# Mean nearest-neighbour distance, minimum direct gap and ionisation energy for a set of films that contain cadmium

Given below are mean nearest-neighbour distance, minimum direct gap and ionisation energy of 11 films that contain cadmium, as calculated with WC using SIESTA.

```
crystal          crystal structure                     film  mean nearest-neighbour distance (Å)  minimum direct gap (eV)  ionisation energy (eV)
BaCdTe2(110)                     –  10 Å, Cd at the surface                               3.0769                      0.4                   5.689
CdSn2Te3(10-10)              P-3m1                    3.9 Å                               2.8642                      0.3                   4.475
CdSb(001)                     Pbca                   17.1 Å                               2.7954                      0.6                   4.394
Cd4PbS5(010)                  C2/m                    7.8 Å                               2.5644                      1.1                   4.917
Cd3Se2S(10-10)                   –   11 Å, S at the surface                               2.5424                      1.4                   5.924
CdS(110)               zinc blende                    4.1 Å                               2.4575                      2.3                   5.912
CdO(110)                         –   9 Å, Cd at the surface                               2.1494                      0.6                   5.760
Mg3ZnCd2O6(100)                  –  13 Å, Cd at the surface                               2.1061                      0.5                   4.809
Mg2Cd3O5(110)                    –   9 Å, Mg at the surface                               2.0525                      1.0                   5.190
Zn3CdO4(10-10)                   –  11 Å, Cd at the surface                               1.9837                      0.6                   5.300
CdCN2(110)                   I-42d                   13.8 Å                               1.4766                      2.8                   5.931
```

- Where the minimum direct gap is larger, the ionisation energy is usually higher as well.
- Against this trend, the ionisation energy of CdSb(001) (4.394 eV) is lower than that of BaCdTe2(110) (5.689 eV), even though the minimum direct gap of CdSb(001) (0.6 eV) is larger than that of BaCdTe2(110) (0.4 eV).
- One more exception concerns Cd4PbS5(010) and CdO(110). The minimum direct gap is larger for Cd4PbS5(010) (1.1 eV) than for CdO(110) (0.6 eV), while the ionisation energy of Cd4PbS5(010) (4.917 eV) is lower than that of CdO(110) (5.760 eV).
- The minimum direct gap ranges from 0.3 eV for CdSn2Te3(10-10) to 2.8 eV for CdCN2(110).